**Table of formation energy, mean nearest-neighbour distance and density for a set of crystals that contain tantalum**

This table brings together the formation energy, mean nearest-neighbour distance and density of 18 crystals that contain tantalum. The numbers come from calculations with AM05 in Quantum ESPRESSO 7.5. Mean atomic masses are included for reference. They come from the formulas, not from the calculations.

| crystal | structure | formation energy (eV/atom) | mean nearest-neighbour distance (Å) | mean atomic mass (u) | density (g/cm³) |
|---|---|---|---|---|---|
| Ta6AuSb | Pm-3 | -0.0726 | 2.6775 | 176 | 16.47 |
| Ta3Sb | Pm-3n | -0.1583 | 2.6964 | 166 | 15.36 |
| TaNb2 | cubic Laves | 0.1226 | 2.8293 | 122 | 11.24 |
| TaNbRu2 | P4/mmm | -0.2536 | 2.6927 | 119 | 12.75 |
| TaNbC | P3m1 | -0.6068 | 2.1756 | 95 | 11.57 |
| TaV2 | cubic Laves | -0.1114 | 2.6348 | 94 | 10.74 |
| TaMoAsC | P3m1 | -0.2115 | 2.3118 | 91 | 11.36 |
| TaMoCS | P3m1 | -0.4334 | 2.2829 | 80 | 10.66 |
| TaMoCO | P3m1 | -0.8030 | 2.1636 | 76 | 11.85 |
| TaMoCN | P3m1 | -0.5062 | 2.1823 | 76 | 12.02 |
| TaBe2 | cubic Laves | -0.1917 | 2.4227 | 66 | 9.72 |
| Cs2TaNbO6 | P4/mmm | -2.2936 | 2.2169 | 64 | 7.67 |
| YTaO4 | I-4m2 | -3.1585 | 2.0137 | 56 | 6.30 |
| ScTaO4 | I-4m2 | -3.1471 | 1.9921 | 48 | 6.10 |
| TaAlO4 | I-4m2 | -2.8067 | 1.9411 | 45 | 6.51 |
| K2TaNbO6 | P4/mmm | -2.5561 | 2.1580 | 45 | 5.86 |
| KNaTaNbO6 | Pmmm | -2.5356 | 2.1505 | 43 | 5.71 |
| Na2TaNbO6 | P4/mmm | -2.5172 | 2.1402 | 42 | 5.59 |

The largest mean nearest-neighbour distance belongs to TaNb2 and the smallest mean nearest-neighbour distance to TaAlO4, with 2.8293 Å and 1.9411 Å respectively. Sorting the table by formation energy shows that the mean nearest-neighbour distance mostly increases along with it, in the sense that a higher formation energy tends to go with a larger mean nearest-neighbour distance. Not every crystal fits, though. Ta6AuSb has a formation energy of -0.0726 eV/atom against -0.1583 eV/atom for Ta3Sb, but its mean nearest-neighbour distance, at 2.6775 Å, is smaller than the 2.6964 Å of Ta3Sb.